**A table of crystals of space group I4mm with their formation energy and mean nearest-neighbour distance**

The table covers 15 crystals of space group I4mm. Its columns give the formation energy and mean nearest-neighbour distance, computed with r2SCAN in VASP.

```
crystal	formation energy (eV/atom)	mean nearest-neighbour distance (Å)
Sc4AlIn2N7	-1.374	2.1676
VMoO5	-2.173	1.8091
WGeO5	-1.864	1.8054
SrPd2AsP	-0.868	2.5981
AlWMo	-0.083	2.6869
Ba3HfTiO7	-3.488	2.2030
Sr4BiSb4P3	-0.720	2.7369
BaHf2PbO6	-3.301	2.1854
Mg2SnSe2S	-1.054	2.6427
Ti3Al2Cu2	-0.282	2.6282
BaCaHf2O6	-3.678	2.1635
TiWO5	-2.573	1.8493
Cu2AgAuSn2	0.014	2.6969
Zr4Ti4CuAg3	-0.047	2.8257
W2MoSi3Ge3	-0.140	2.6107
```

Cu2AgAuSn2 has the highest formation energy in the table, at 0.014 eV/atom. BaCaHf2O6 has the lowest formation energy, at -3.678 eV/atom. On the whole, a crystal with a higher formation energy also has a larger mean nearest-neighbour distance. This is a tendency, not a law.

WGeO5 is an exception. Its formation energy is higher than that of Ba3HfTiO7 (-1.864 eV/atom against -3.488 eV/atom). Yet its mean nearest-neighbour distance is smaller: 1.8054 Å against 2.2030 Å. The mean formation energy is -3.489 eV/atom for the 3 crystals that contain barium, and -0.930 eV/atom for the rest.